For 13 vanadium-doped crystals, the gap between filled and empty levels and distance to the site's neighbours were calculated with r2SCAN+rVV10 in the unnamed plane-wave code and are given in the table.

<table>
<tr><th>crystal</th><th>crystal structure</th><th>defect</th><th>gap between filled and empty levels (eV)</th><th>mean distance to neighbours (Å)</th></tr>
<tr><td>ScNbO4</td><td>P2/c</td><td>V-doped, cell of 48 atoms</td><td>2.96</td><td>1.919</td></tr>
<tr><td>Ta2O5</td><td>Cmmm</td><td>V-doped, cell of 28 atoms</td><td>1.99</td><td>1.916</td></tr>
<tr><td>PbTiO3</td><td>P4mm</td><td>V-doped, cell of 40 atoms</td><td>1.14</td><td>1.904</td></tr>
<tr><td>BaZrO3</td><td>I4/mcm</td><td>V-doped, cell of 40 atoms</td><td>0.94</td><td>1.987</td></tr>
<tr><td>Y2Si2O7</td><td>C2/m</td><td>V-doped, cell of 33 atoms</td><td>0.81</td><td>1.778</td></tr>
<tr><td>InGaZnO4</td><td>R3m</td><td>V-doped, cell of 28 atoms</td><td>0.46</td><td>2.066</td></tr>
<tr><td>HfSiO4</td><td>I4_1/amd</td><td>V-doped, cell of 48 atoms</td><td>0.41</td><td>1.754</td></tr>
<tr><td>W4Te3Se5</td><td>Pm</td><td>V-doped, cell of 24 atoms</td><td>0.00</td><td>2.550</td></tr>
<tr><td>MoS2</td><td>P6_3/mmc</td><td>V-doped, cell of 24 atoms</td><td>0.00</td><td>2.349</td></tr>
<tr><td>WSi2</td><td>P6_222</td><td>V-doped, cell of 27 atoms</td><td>0.00</td><td>2.573</td></tr>
<tr><td>ZrPtTeS3</td><td>P3m1</td><td>V-doped, cell of 24 atoms</td><td>0.00</td><td>2.566</td></tr>
<tr><td>Ag2WSe4</td><td>–</td><td>V-doped, sheet, cell of 28 atoms</td><td>0.00</td><td>2.316</td></tr>
<tr><td>W2TeSe3</td><td>Imm2</td><td>V-doped, cell of 24 atoms</td><td>0.00</td><td>2.497</td></tr>
</table>

Crystals with a larger gap between filled and empty levels mostly have a smaller distance to the site's neighbours. Compare V-doped ScNbO4 with V-doped HfSiO4: gap between filled and empty levels 2.96 eV against 0.41 eV, distance to the site's neighbours 1.919 Å against 1.754 Å. The gap between filled and empty levels of V-doped ScNbO4 is larger, yet its distance to the site's neighbours is larger. For the 7 crystals that contain oxygen, the mean gap between filled and empty levels is 1.24 eV, against 0.00 eV for the others.